The maximum shift of a host atom and defect formation energy of 11 zinc vacancies in crystals that contain sulfur appear in the table that follows. They come from calculations with PBEsol, carried out in VASP.

| crystal | crystal structure | defect | max. shift of a host atom (Å) | defect formation energy (eV) |
|---|---|---|---|---|
| Zn6TeSe3S2 | P3m1 | Zn vacancy (site 5 of 6), cell of 35 atoms | 0.290 | 1.6 |
| Zn4Te3S | P-43m | Zn vacancy, cell of 31 atoms | 0.225 | 2.2 |
| Zn6Te3Se2S | Pm | Zn vacancy (site 3 of 6), cell of 23 atoms | 0.314 | 2.2 |
| Zn6Se5S | Cm | Zn vacancy (site 4 of 6), cell of 23 atoms | 0.140 | 3.2 |
| ZnHgS2 | Cm | Zn vacancy, +0.5% biaxial strain in the (10-10) plane, cell of 31 atoms | 0.220 | 3.3 |
| Zn2SeS | P-4m2 | Zn vacancy, cell of 31 atoms | 0.205 | 3.5 |
| ZnCdSeS | R3m | Zn vacancy, cell of 27 atoms | 0.174 | 3.6 |
| ZnIn2S4 | – | Zn vacancy, sheet, cell of 27 atoms | 0.165 | 4.0 |
| Mg2Zn3SeS4 | R3m | Zn vacancy (site 3 of 3), cell of 39 atoms | 0.087 | 4.2 |
| ZnCd3S4 | P-43m | Zn vacancy, cell of 31 atoms | 0.067 | 4.2 |
| MgZn3S4 | P3m1 | Zn vacancy (site 1 of 3), cell of 31 atoms | 0.055 | 4.2 |

The maximum shift of a host atom and the defect formation energy broadly move in opposite directions: the crystals with a larger maximum shift of a host atom are, for the most part, those with a lower defect formation energy. This does not hold for every pair. Although the maximum shift of a host atom of the Zn vacancy in Zn2SeS (0.205 Å) is larger than that of the Zn vacancy in Zn6Se5S (0.140 Å), the defect formation energy of the Zn vacancy in Zn2SeS is higher: 3.5 eV against 3.2 eV.

We treat the defects as neutral and quote their energies for exchange of atoms with the pure elements.